What follows are calculated lattice parameter a and density for 9 crystals with the fluorite structure. I did the calculations in VASP at the PBE level.

```
crystal,a (Å),density (g/cm³)
GaIr2,5.813,15.4
WSe2,6.207,9.5
NaTe2,7.232,4.9
PtSe2,6.289,9.4
MnBr2,6.789,4.6
PtBr2,6.619,8.0
PtTe2,6.769,9.6
AlIn2,6.831,5.3
PtS2,5.968,8.1
```

There is a loose tendency for crystals with a larger lattice parameter a to have a lower density. I'd point out PtTe2 and PtS2 as a counterexample. PtTe2 has a lattice parameter a of 6.769 Å and PtS2 one of 5.968 Å, while their densities are 9.6 g/cm³ and 8.1 g/cm³, so the density of PtTe2 is higher. The lattice parameter a goes up with each heavier member of the group: PtS2 5.968 Å, PtSe2 6.289 Å, PtTe2 6.769 Å. The density of MnBr2 is 4.6 g/cm³ and that of PtTe2 is 9.6 g/cm³, even though their lattice parameters a are nearly equal (6.789 Å and 6.769 Å).